The maximum gap near the Fermi level and defect formation energy of point defects in crystals that contain magnesium from calculations

We use VASP with r2SCAN to calculate the maximum gap near the Fermi level and defect formation energy of 15 point defects in crystals that contain magnesium. The table shows the results.

| crystal | crystal structure | defect | max. gap near the Fermi level (eV) | defect formation energy (eV) |
|---|---|---|---|---|
| MgZn2O3 | Pmm2 | O vacancy (site 4 of 4), cell of 23 atoms | 1.49 | 5.30 |
| MgZnCdO3 | P2_1/m | O interstitial, cell of 25 atoms | 1.72 | 1.91 |
| MgSb2O6 | P4_2/mnm | O vacancy (site 2 of 2), cell of 35 atoms | 0.98 | 4.26 |
| KMgBi | P4/nmm | Bi vacancy, cell of 23 atoms | 0.59 | 3.35 |
| MgZnCd2S4 | P3m1 | S vacancy (next to 1 Mg and 3 Zn), cell of 31 atoms | 1.57 | 4.24 |
| MgCN2 | R-3m | O interstitial, cell of 33 atoms | 3.52 | 1.61 |
| MgZnCd4S6 | P3m1 | Cu interstitial, cell of 37 atoms | 1.30 | 2.38 |
| MgZn5Se6 | Pmm2 | Zn vacancy (site 2 of 3), cell of 23 atoms | 1.97 | 3.85 |
| Mg3Zn3SeS5 | P3m1 | S vacancy (site 3 of 5), cell of 35 atoms | 2.05 | 4.71 |
| MgO | wurtzite | Cu interstitial, cell of 37 atoms | 2.04 | 5.80 |
| KMgF3 | cubic perovskite | Li interstitial, cell of 41 atoms | 8.19 | 3.76 |
| MgIn4CdSe8 | F-43m | Mg-on-In antisite, cell of 28 atoms | 1.08 | -0.28 |
| Mg2TeSe | Pmn2_1 | Se-on-Te antisite, cell of 32 atoms | 2.61 | -0.84 |
| MgIn4HgS8 | F-43m | S vacancy (next to 1 Hg and 3 In), cell of 27 atoms | 1.85 | 1.48 |
| MgSe | rock salt | Mg vacancy, cell of 53 atoms | 2.51 | 1.89 |

The Li interstitial in KMgF3 has the largest maximum gap near the Fermi level in the table (8.19 eV), and the Bi vacancy in KMgBi has the smallest maximum gap near the Fermi level (0.59 eV). Sorting the crystals by defect formation energy does not bring the maximum gap near the Fermi level into any clear order. I treat the defects as neutral and give their energies for atoms exchanged with the pure elements.